For 7 films with (100) faces we calculated the electron affinity, surface energy, minimum direct gap and ionisation energy with PBE, using SIESTA 5.4.2, and the results are collected in the table below.

<table>
<tr><th>crystal</th><th>crystal structure</th><th>film</th><th>electron affinity (eV)</th><th>surface energy (J/m²)</th><th>minimum direct gap (eV)</th><th>ionisation energy (eV)</th></tr>
<tr><td>HfO2(100)</td><td>P4_2/mnm</td><td>7.3 Å</td><td>3.61</td><td>1.3</td><td>3.888</td><td>7.4</td></tr>
<tr><td>ZrO2(100)</td><td>P4_2/mnm</td><td>7.4 Å</td><td>3.76</td><td>1.2</td><td>3.564</td><td>7.2</td></tr>
<tr><td>ZrGeO4(100)</td><td>Cmmm</td><td>9.9 Å</td><td>7.01</td><td>0.8</td><td>0.415</td><td>7.4</td></tr>
<tr><td>NbVO5(100)</td><td>Pmn2_1</td><td>9.3 Å</td><td>4.90</td><td>0.6</td><td>1.763</td><td>6.6</td></tr>
<tr><td>BaHCl(100)</td><td>P4/nmm</td><td>8.8 Å</td><td>0.57</td><td>0.5</td><td>4.216</td><td>4.7</td></tr>
<tr><td>LiAg3Cl4(100)</td><td>C2/m</td><td>19.1 Å</td><td>4.26</td><td>0.3</td><td>1.798</td><td>6.1</td></tr>
<tr><td>CsAuBr3(100)</td><td>I4/mmm</td><td>4.0 Å</td><td>5.22</td><td>0.1</td><td>0.169</td><td>5.4</td></tr>
</table>

BaHCl(100) stands out with the largest minimum direct gap, 4.216 eV, whereas the smallest value, 0.169 eV, is found for CsAuBr3(100). The minimum direct gap tends to run against the electron affinity, being smaller for most crystals whose electron affinity is larger. A counterexample is ZrGeO4(100), whose electron affinity (7.01 eV) is larger than that of CsAuBr3(100) (5.22 eV) but whose minimum direct gap (0.415 eV) is larger than the value for CsAuBr3(100) (0.169 eV).